### The formation energy and lattice parameter a of crystals of space group P-6m2 that contain selenium

For this part of the work we calculated the formation energy and lattice parameter a of 13 crystals of space group P-6m2 that contain selenium, using r2SCAN+rVV10 as implemented in VASP 6.6.1, and the results are collected in the table below.

\begin{tabular}{lrr}
\hline
crystal & formation energy (eV/atom) & a (Å) \\
\hline
GaTlTeSe & -0.32 & 4.10 \\
TaSnSe4 & -0.50 & 3.60 \\
Mo3SnSe8 & -0.52 & 3.41 \\
WTeSe & -0.30 & 3.41 \\
TaW3Se8 & -0.67 & 3.34 \\
TaWMo2Se8 & -0.75 & 3.35 \\
ZnPbSe2 & -0.48 & 4.03 \\
HgSnSe2 & -0.11 & 4.23 \\
CdSnSe2 & -0.32 & 4.21 \\
ZrMoSe4 & -1.00 & 3.50 \\
GeSnTeSe & -0.13 & 3.89 \\
NbWMo2Se8 & -0.76 & 3.35 \\
NbW2MoSe8 & -0.73 & 3.35 \\
\hline
\end{tabular}

In most cases, the crystals whose lattice parameter a is larger are also those whose formation energy is higher. Against this trend, ZrMoSe4 combines a larger lattice parameter a than TaW3Se8 (3.50 Å versus 3.34 Å) with a formation energy that is lower (−1.00 eV/atom versus −0.67 eV/atom).